# Point defects in crystals that contain oxygen: maximum atomic spin moment and gap between filled and empty levels

Each of the 11 point defects in crystals that contain oxygen in the table was calculated with PBEsol+D3(BJ) in GPAW, and the table gives the resulting maximum atomic spin moment and gap between filled and empty levels. The calculations start from structures that had previously been relaxed with PBEsol.

\begin{tabular}{lrrrr}
\hline
crystal & crystal structure & defect & max. spin moment of an atom (μB) & gap between filled and empty levels (eV) \\
\hline
SiGe3O8 & C2 & Al-doped, cell of 48 atoms & 0.12 & 0.06 \\
AlGaIn2O6 & R3 & Hg-doped, cell of 40 atoms & 0.16 & 0.00 \\
ZnSnO3 & C2/m & 8.33\% N & 0.29 & 0.27 \\
SiO2 & P4\_12\_12 & Cu interstitial, cell of 25 atoms & 0.24 & 0.00 \\
LiAlO2 & R-3m & Pb-doped, +1\% biaxial strain in the (0001) plane, cell of 52 atoms & 0.25 & 0.24 \\
CdSeO3 & Pnma & 25\% Sb & 0.21 & 0.15 \\
Al3InO6 & R3 & Sn-doped, cell of 40 atoms & 0.25 & 0.00 \\
AlCuO2 & R-3m & Cd-doped, cell of 28 atoms & 0.12 & 0.00 \\
Al3GaO6 & R3 & Pb-doped, cell of 40 atoms & 0.24 & 0.00 \\
GeSnO4 & Cmmm & N-doped, cell of 24 atoms & 0.29 & 0.52 \\
SnSiO4 & C222\_1 & 12.5\% P & 0.31 & 0.72 \\
\hline
\end{tabular}

The mean gap between filled and empty levels is 0.50 eV for the 3 crystals that contain tin and 0.06 eV for all other entries. In most pairs of crystals, the one with the larger gap between filled and empty levels also has the larger maximum atomic spin moment. The comparison of CdSeO3 with 25% Sb with Sn-doped Al3InO6 runs against the tendency: the gap between filled and empty levels of CdSeO3 with 25% Sb is larger (0.15 eV against 0.00 eV), whereas its maximum atomic spin moment is smaller (0.21 μB against 0.25 μB).